The distance to the site's neighbours and change in volume per atom shown for these 16 point defects in crystals that contain germanium come from PBEsol calculations run in the unnamed plane-wave code.

```
crystal      crystal structure                      defect  mean distance to neighbours (Å)  change in volume (%)
Si2Ge3Sn                    Cm   P-doped, cell of 36 atoms                            2.372                -0.910
Ta2SiGe                   Pmm2  Ga-doped, cell of 32 atoms                            2.860                 0.244
ThGeSe                  I4/mmm                      25% Cl                            3.031                -0.835
Ge2BiSb3Te8                 P1  Pb-doped, cell of 28 atoms                            3.171                 1.026
MgGeAs2                  I-42d  Se-doped, cell of 32 atoms                            2.614                 1.415
Ni2SiGe                 P2_1/m                    6.25% Co                            2.503                -0.215
Cr3Ge2                   P-6m2  Si-doped, cell of 30 atoms                            2.291                -0.481
Si4Ge3                     R3m                     4.17% P                            2.356                -0.475
SiGe5N8                     Pm  Al-doped, cell of 28 atoms                            1.857                 0.303
Ti4Co7Ge6                Im-3m                    14.3% Ru                            2.432                 2.415
GeSn                     P-3m1  Sb-doped, cell of 36 atoms                            2.783                 1.770
Cr3Ge                    Pm-3n                     4.17% V                            2.642                 0.420
SiGe3                     P3m1  As-doped, cell of 48 atoms                            2.499                 0.325
Ge3Sn                    P-3m1  Sb-doped, cell of 32 atoms                            2.757                 1.882
ZnGeO3                     R3c  Se-doped, cell of 40 atoms                            2.278                 5.062
Si3Ge6SnPb2               P31m  Sb-doped, cell of 36 atoms                            2.627                -0.330
```

Sorting the table by change in volume per atom leaves the distance to the site's neighbours without a clear pattern. The largest distance to the site's neighbours is found for Pb-doped Ge2BiSb3Te8 and the smallest for Al-doped SiGe5N8, with 3.171 Å and 1.857 Å.